Computed density and volume per atom across crystals that contain antimony

I run PBE calculations in GPAW for 6 crystals that contain antimony, and the table shows the resulting density and volume per atom. The mean atomic mass is taken from the formula, not from the calculations.

```
crystal     structure  mean atomic mass (u)  density (g/cm³)  volume per atom (Å³)
AlIn3Sb4           Pm                   107             5.17                34.480
Ga2InSbAs2      I-4m2                    88             5.25                27.731
LiSbSe2      I4_1/amd                    72             5.10                23.354
B4BiSbAs2       P-42m                    65             6.56                16.580
Al5Sb2P3           C2                    47             3.24                24.125
NaSbO3           Pnma                    39             5.45                11.735
```

Crystals with a larger volume per atom mostly have a higher mean atomic mass as well, though not without exception. Compare Al5Sb2P3 with LiSbSe2. The volume per atom is 24.125 Å³ for Al5Sb2P3 and 23.354 Å³ for LiSbSe2. The mean atomic mass is 47 u and 72 u. So Al5Sb2P3 has the larger volume per atom and yet the lower mean atomic mass. The volume per atom is largest for AlIn3Sb4, at 34.480 Å³, and smallest for NaSbO3, at 11.735 Å³.